### Band gaps across a set of crystals that contain germanium

For this exercise we calculated the band gaps of 10 crystals that contain germanium with HSE03, using VASP, and collected the results in the table. The crystal structures had been relaxed with LDA before these calculations. Mind that the mean atomic mass was not calculated in the same sense as the other columns: it is fixed by the chemical formula.

| crystal | band gap (eV) | mean atomic mass (u) |
|---|---|---|
| GeSeS (Cc) | 2.3 | 61.2 |
| SiGe9 (Cm) | 0.8 | 68.2 |
| GeSeS (I2_12_12_1) | 2.1 | 61.2 |
| GeO2 (I4_1/amd) | 4.4 | 34.9 |
| GeSe (rock salt) | 0.2 | 75.8 |
| GeO2 (P6_222) | 5.1 | 34.9 |
| SiGe18Sn (Cm) | 0.6 | 72.7 |
| Ge9Sn (Cm) | 0.0 | 77.2 |
| GeSeS (P1) | 2.2 | 61.2 |
| Si2GeO6 (C222) | 6.4 | 25.0 |

Compare the mean atomic mass with the band gap: where the first is higher, the second is usually smaller. No crystal in the table exceeds Si2GeO6 in band gap (6.4 eV), and none falls below Ge9Sn (0.0 eV). Averaged over the 3 crystals that contain oxygen, the band gap is 5.3 eV. For the remaining crystals the average is 1.2 eV.